The table lists the electron affinity, band gap and ionisation energy of 14 films that contain arsenic, calculated with r2SCAN+D3(BJ) in GPAW 26.7.0. The structures were relaxed beforehand with PBE.

| crystal | crystal structure | film | electron affinity (eV) | band gap (eV) | ionisation energy (eV) |
|---|---|---|---|---|---|
| GaAlAs2(11-20) | – | 10 Å, As at the surface | 4.29 | 1.15 | 5.439 |
| Cd2AsCl(11-20) | P3m1 | 4.5 Å | 3.61 | 2.10 | 5.706 |
| Al3Ga2As3P2(100) | Imm2 | 8.0 Å | 4.11 | 1.54 | 5.647 |
| GaInAsP(11-20) | P3m1 | 6.2 Å | 4.31 | 1.32 | 5.626 |
| AlGaSbAs(11-20) | P3m1 | 8.5 Å | 3.89 | 1.44 | 5.325 |
| LiBeAs(100) | P4/nmm | 7.5 Å | 2.66 | 1.65 | 4.310 |
| Al5Ga5Sb4As6(11-20) | – | 10 Å, Sb at the surface | 4.21 | 0.65 | 4.859 |
| AlGa2As3(010) | Imm2 | 18.3 Å | 4.12 | 1.26 | 5.377 |
| Ga4SbAsP2(11-20) | – | 8 Å, As at the surface | 3.90 | 1.50 | 5.406 |
| GaIn2As3(11-20) | P3m1 | 4.3 Å | 3.62 | 1.81 | 5.428 |
| Al3AsP2(100) | Pmn2_1 | 7.9 Å | 4.26 | 1.66 | 5.922 |
| AlB2AsP2(11-20) | P3m1 | 3.5 Å | 4.06 | 1.80 | 5.861 |
| GaInAs2(11-20) | P3m1 | 6.3 Å | 4.35 | 1.12 | 5.467 |
| Al5Ga5As6P4(11-20) | – | 10 Å, P at the surface | 4.39 | 1.15 | 5.545 |

As a rule, where the electron affinity is larger, the band gap is smaller. One exception is Al3AsP2(100). Its electron affinity is larger than that of AlGaSbAs(11-20), 4.26 eV against 3.89 eV, but its band gap is larger, 1.66 eV against 1.44 eV. The 10 crystals that contain gallium have a mean band gap of 1.29 eV, the others one of 1.80 eV.